Consider the 12 films that contain silicon in the table below, whose band gap, electron affinity and surface energy relative to the bulk and H2 have been obtained from r2SCAN calculations run in VASP 6.6.1.

```
crystal	crystal structure	film	band gap (eV)	electron affinity (eV)	surface energy against bulk and H2 (J/m²)
SiSn(10-10)	P-3m1	3.7 Å, H-capped	1.79	3.2	0.247
Si5Sn(010)	Imm2	11.9 Å, H-capped	0.82	3.6	0.147
SiGe(10-10)	wurtzite	16.9 Å, H-capped	0.85	3.5	0.225
Si2Ge3Sn(100)	Pmn2_1	4.0 Å, H-capped	2.28	2.9	0.245
Si3Sn(11-20)	P3m1	4.0 Å, H-capped	3.02	2.6	0.141
SiGe2(001)	C2/c	9.7 Å, H-capped	1.23	3.5	0.223
Si3GeSn2(100)	Imm2	4.1 Å, H-capped	1.48	3.4	0.212
SiC(10-10)	P6_3mc	5.4 Å, H-capped	3.59	1.7	-0.014
SiGe3(11-20)	R3m	7.9 Å, H-capped	1.43	3.2	0.288
Si5Ge(100)	Imm2	3.9 Å, H-capped	2.35	2.9	0.162
Si5C(100)	I-4m2	5.4 Å, H-capped	0.52	3.7	-0.277
SiGe5(100)	I-4m2	6.0 Å, H-capped	1.70	3.0	0.304
```

In this set of crystals, knowing the surface energy relative to the bulk and H2 tells us little about the electron affinity. For the 7 crystals that contain germanium, the surface energy relative to the bulk and H2 averages 0.237 J/m², whereas the remaining crystals have a mean of 0.049 J/m². Of all the crystals in the table, SiGe5(100) has the highest surface energy relative to the bulk and H2, 0.304 J/m², and Si5C(100) the lowest, -0.277 J/m².